### Minimum direct gap and electron affinity for a set of films that contain lithium

Calculations with SCAN in VASP 6.6.1 give the minimum direct gap and electron affinity for each of the 7 films that contain lithium in the table. The crystal structures were relaxed beforehand with PBE.

\begin{tabular}{lrrrr}
\hline
crystal & crystal structure & film & minimum direct gap (eV) & electron affinity (eV) \\
\hline
Li4In2Te3(111) & – & 11 Å, In at the surface & 2.31 & 2.755 \\
LiBiI4(110) & Imma & 12.5 Å & 2.10 & 4.417 \\
Li2AgSb(100) & Cmcm & 8.1 Å & 0.65 & 2.945 \\
Li2ScBiS4(010) & C2/m & 9.5 Å & 1.54 & 3.979 \\
LiBeAs(100) & P4/nmm & 11.3 Å & 1.97 & 2.824 \\
Li2PdH4(101) & I4/mmm & 7.4 Å & 2.46 & 3.452 \\
Li4Cu2Te3(111) & – & 11 Å, Cu at the surface & 1.11 & 4.023 \\
\hline
\end{tabular}

The electron affinity ranges from 2.755 eV for Li4In2Te3(111) to 4.417 eV for LiBiI4(110). The minimum direct gap does not rise or fall with the electron affinity in any consistent manner here.